**Calculated band gap, electron affinity and ionisation energy of films with (10-10) faces**

The table lists the band gap, electron affinity and ionisation energy of 8 films with (10-10) faces, calculated with HSE06 in VASP.

| crystal | crystal structure | film | band gap (eV) | electron affinity (eV) | ionisation energy (eV) |
|---|---|---|---|---|---|
| In2S3(10-10) | R-3c | 7.6 Å | 2.554 | 4.51 | 7.06 |
| GaSiO3(10-10) | P-31m | 8.1 Å | 4.570 | 3.63 | 8.20 |
| CsIBr2(10-10) | R-3m | 14.8 Å | 2.983 | 3.60 | 6.59 |
| SiSn(10-10) | P-3m1 | 11.0 Å, H-capped | 1.349 | 3.47 | 4.81 |
| MgZn3Cd2S6(10-10) | P31m | 5.9 Å | 3.550 | 3.28 | 6.83 |
| Mg3N2(10-10) | P6_3/mmc | 12.0 Å | 1.253 | 2.66 | 3.92 |
| AlCuO2(10-10) | P6_3/mmc | 12.3 Å | 2.893 | 2.63 | 5.52 |
| ScGaN2(10-10) | R-3m | 5.4 Å | 1.820 | 2.14 | 3.96 |

A larger band gap mostly goes with a higher ionisation energy in these crystals. A deviation: CsIBr2(10-10) has band gap 2.983 eV and ionisation energy 6.59 eV, while In2S3(10-10) has band gap 2.554 eV and ionisation energy 7.06 eV. Although the band gap of CsIBr2(10-10) is larger, its ionisation energy is lower. GaSiO3(10-10) has the largest band gap in the table, 4.570 eV. The smallest is that of Mg3N2(10-10), 1.253 eV.